**Electron affinity and ionisation energy in a set of films that contain selenium**

The table below gives the electron affinity and ionisation energy of 7 films that contain selenium, calculated with RPBE in GPAW 26.7.0. Each structure had already been relaxed with r2SCAN, and these calculations were performed on the resulting geometries.

\begin{tabular}{lrrrr}
\hline
crystal & crystal structure & film & electron affinity (eV) & ionisation energy (eV) \\
\hline
SnPb2Se3(100) & Immm & 4.3 Å & 3.00 & 4.41 \\
HfTiSe4(010) & P2\_1/m & 7.7 Å & 5.02 & 5.84 \\
HfSe2(001) & P2\_1/c & 6.6 Å & 4.55 & 6.01 \\
Hg2TeSe(11-20) & R3m & 4.6 Å & 3.53 & 4.96 \\
ZnHgSe2(11-20) & P3m1 & 8.3 Å & 4.19 & 5.54 \\
Li2Se(110) & antifluorite & 4.3 Å & 1.05 & 4.83 \\
PbSe(110) & rock salt & 11.0 Å & 4.15 & 4.29 \\
\hline
\end{tabular}

As a rule, though not without exceptions, the crystals with a larger electron affinity are also those with a higher ionisation energy. One departure from the trend involves PbSe(110) and Li2Se(110). The electron affinity is 4.15 eV for PbSe(110) and 1.05 eV for Li2Se(110), whereas the ionisation energy is 4.29 eV and 4.83 eV respectively, so the ionisation energy of PbSe(110) is lower despite its larger electron affinity. At 6.01 eV, the ionisation energy of HfSe2(001) exceeds that of every other entry, and at 4.29 eV, the ionisation energy of PbSe(110) is below all the rest.